## Results for crystals of three elements: densities of states near the Fermi level

This table contains densities of states near the Fermi level of 13 crystals of three elements, computed at the PBE+rVV10L level with VASP. Before these calculations, the structures were relaxed with PBE. The mean atomic mass is derived from the chemical formula rather than from the calculations.

| crystal | structure | DOS within 0.2 eV of the Fermi level (states/eV per atom) | mean atomic mass (u) |
|---|---|---|---|
| Hf2W2C3 | R-3m | 0.49 | 108.67 |
| LaCu3Sn2 | P6/mmm | 0.51 | 94.49 |
| LaOs3Sn2 | P6/mmm | 1.18 | 157.84 |
| Cu6TeC | P-6m2 | 0.19 | 65.11 |
| Ge4SnC | P3m1 | 0.18 | 70.21 |
| SrMgH4 | P4/mmm | 0.06 | 19.33 |
| LaNi3Sn2 | P6/mmm | 1.03 | 92.07 |
| SrZnH4 | P4/mmm | 0.12 | 26.17 |
| TiNb2C3 | Immm | 0.33 | 44.95 |
| TiNbRu2 | P4/mmm | 0.80 | 85.73 |
| CuAuSn2 | Pmma | 0.36 | 124.48 |
| Al2NiPt | Pmn2_1 | 0.36 | 76.93 |
| SrPd2As2 | I4/mmm | 0.41 | 90.06 |

- Where the density of states near the Fermi level is higher, the mean atomic mass is usually higher too.
- An exception is seen for TiNbRu2 and CuAuSn2: TiNbRu2 has the higher density of states near the Fermi level of the two (0.80 states/eV per atom against 0.36 states/eV per atom), yet its mean atomic mass is lower (85.73 u against 124.48 u).
- The mean density of states near the Fermi level is 0.91 states/eV per atom for the 3 crystals that contain lanthanum and 0.33 states/eV per atom for all others.